### Calculated lattice parameter a, birefringence and electronic permittivity of crystals with the wurtzite structure

Here are 9 crystals with the wurtzite structure with their lattice parameter a, birefringence and electronic permittivity. Every value comes from a PBE calculation run in VASP 6.6.1.

| crystal | a (Å) | birefringence, extraordinary less ordinary index | electronic relative permittivity |
|---|---|---|---|
| LiI | 4.57 | 0.0084 | 3.158 |
| LiBr | 4.19 | 0.0121 | 2.745 |
| MgTe | 4.61 | 0.0256 | 5.481 |
| BeSe | 3.65 | 0.0312 | 6.003 |
| AlN | 3.13 | 0.0514 | 4.542 |
| AlP | 3.89 | 0.0609 | 8.199 |
| GeC | 3.25 | 0.0615 | 8.037 |
| BP | 3.20 | 0.0856 | 9.131 |
| BAs | 3.39 | 0.1024 | 9.681 |

MgTe has the largest lattice parameter a in the table, at 4.61 Å, and AlN the smallest, at 3.13 Å. A larger lattice parameter a mostly comes with a lower birefringence. The trend does not hold for BAs and AlN. With 3.39 Å against 3.13 Å, BAs is the one whose lattice parameter a is larger, but its birefringence is higher (0.1024 against 0.0514).